Mean nearest-neighbour distance and effective hole mass of crystals that contain lithium

We calculated the mean nearest-neighbour distance and effective hole mass of 13 crystals that contain lithium with AM05. The runs were done in SIESTA. The table shows the results. The mean atomic mass is not a calculated result. It follows from the formula.

```
crystal       structure  mean nearest-neighbour distance (Å)  hole mass (mₑ)  mean atomic mass (u)
Li2Se             Pn-3m                                2.414            3.69                    31
Li2BiSbO6            R3                                2.067            3.49                    44
Li2NbSbO6          Amm2                                1.915            2.59                    32
SrLi2TaNbO7        I4mm                                2.032            1.56                    41
Li2VBiO6             R3                                1.944            1.44                    37
Li3N             P6/mmm                                2.036            1.37                     9
Li3Hg2SbO6         C2/m                                2.121            1.26                    53
NaLiLu2O4         I-4m2                                2.233            0.85                    55
Li3SbS4           I-43m                                2.537            0.69                    34
Li6AsP            P-6m2                                2.510            0.53                    18
LiAl2AgTe4          I-4                                2.672            0.40                    85
LiInTeSe     I2_12_12_1                                2.644            0.39                    82
LiAlCd2Te4        I-42m                                2.693            0.32                    96
```

Crystals with a larger mean nearest-neighbour distance mostly have a smaller effective hole mass. One exception is Li2Se. It has a larger mean nearest-neighbour distance than Li2VBiO6 (2.414 Å against 1.944 Å), but a larger effective hole mass (3.69 mₑ against 1.44 mₑ). Compare Li2BiSbO6 (mean nearest-neighbour distance 2.067 Å) with Li3N (mean nearest-neighbour distance 2.036 Å). The mean nearest-neighbour distance is nearly the same. The effective hole mass is not: 3.49 mₑ against 1.37 mₑ. Mean effective hole mass of the 3 crystals that contain tellurium: 0.37 mₑ. Mean effective hole mass of the others: 1.75 mₑ.